For 10 crystals of space group I-4m2 that contain phosphorus the table gives band gap and mean nearest-neighbour distance. The numbers were calculated with PBEsol, run in GPAW. The mean atomic mass is not a calculated result. It follows directly from the formula.

```
crystal	mean atomic mass (u)	band gap (eV)	mean nearest-neighbour distance (Å)
In2BAsP2	62.89	0.00	2.33
In2BBi2P	114.90	0.00	2.50
CaMnCoP2	43.18	0.00	2.36
CaLiNiP2	33.53	0.00	2.43
In2CuPS2	64.71	0.00	2.41
CaNiCuP2	44.85	0.00	2.43
In3As2P	87.55	0.00	2.59
AlIn2Sb2P	88.52	0.25	2.62
AlB2P3	23.59	0.43	2.06
Ga3AsP2	57.67	1.18	2.39
```

The largest mean nearest-neighbour distance belongs to AlIn2Sb2P, at 2.62 Å, and the smallest mean nearest-neighbour distance to AlB2P3, at 2.06 Å. As the mean atomic mass goes up, the mean nearest-neighbour distance mostly goes up with it. Compare In2BAsP2 and CaLiNiP2. The mean atomic mass of In2BAsP2 is higher (62.89 u against 33.53 u), but its mean nearest-neighbour distance is smaller (2.33 Å against 2.43 Å).